Calculated band gap and ionisation energy of films that contain antimony

Listed below are the band gap and ionisation energy of 12 films that contain antimony, as calculated using revPBE and the GPAW 26.7.0 code. The structures entering these calculations had been optimized with PBE.

\begin{tabular}{lrrrr}
\hline
crystal & crystal structure & film & band gap (eV) & ionisation energy (eV) \\
\hline
AlInSbP(11-20) & R3m & 6.4 Å & 0.224 & 4.88 \\
Al4Ga2Sb3As3(100) & – & 8 Å, Sb at the surface & 0.632 & 4.56 \\
CoSbS(001) & P2\_13 & 8.8 Å & 0.177 & 4.44 \\
In2SbAs(11-20) & R3m & 9.1 Å & 0.721 & 4.65 \\
GaAlSb2(11-20) & R3m & 8.8 Å & 0.809 & 4.48 \\
Sb4Te5Se(010) & C2/m & 8.5 Å & 0.874 & 4.60 \\
GaSb(110) & – & 9 Å, Sb at the surface & 0.635 & 4.32 \\
AlGaSbP(11-20) & P3m1 & 6.2 Å & 0.566 & 4.99 \\
Zr2Rh2BiSb(11-20) & R3m & 4.5 Å & 0.334 & 3.93 \\
Ga2SbP(110) & – & 9 Å, P at the surface & 0.418 & 4.74 \\
GaInSbAs(11-20) & R3m & 8.8 Å & 0.775 & 4.67 \\
Ga4SbAsP2(100) & – & 8 Å, Sb at the surface & 1.475 & 5.10 \\
\hline
\end{tabular}

The largest band gap in the table is that of Ga4SbAsP2(100), at 1.475 eV, whereas CoSbS(001), at 0.177 eV, has the smallest. Within this set, the ionisation energy does not vary in any consistent way with the band gap. The 4 crystals that contain arsenic have a mean band gap of 0.901 eV, compared with 0.505 eV for the remainder.